This table collects work function and density of states near the Fermi level for 8 films with (10-10) faces, all obtained from optB88-vdW calculations in SIESTA 5.4.2. The crystal structures were relaxed beforehand with a different method, PBEsol.

| crystal | crystal structure | film | work function (eV) | DOS within 0.2 eV of the Fermi level (states/eV per atom) |
|---|---|---|---|---|
| PdTe2(10-10) | CdI2 type | 7.0 Å | 4.829 | 0.27 |
| NiCu(10-10) | R-3m | 4.3 Å | 4.950 | 1.35 |
| PtSn(10-10) | NiAs type | 3.6 Å | 4.512 | 0.50 |
| Ba2SrPt3Sb3(10-10) | R32 | 9.1 Å | 3.198 | 0.53 |
| Al5Mo(10-10) | P6_322 | 12.7 Å | 3.991 | 0.33 |
| Mn3FeTe4(10-10) | P-3m1 | 3.5 Å | 4.553 | 0.77 |
| TaN(10-10) | P-62m | 15.0 Å | 3.671 | 0.37 |
| Ta2NbN3(10-10) | P-62m | 9.0 Å | 4.659 | 0.50 |

No clear relation between the work function and the density of states near the Fermi level is apparent in these data.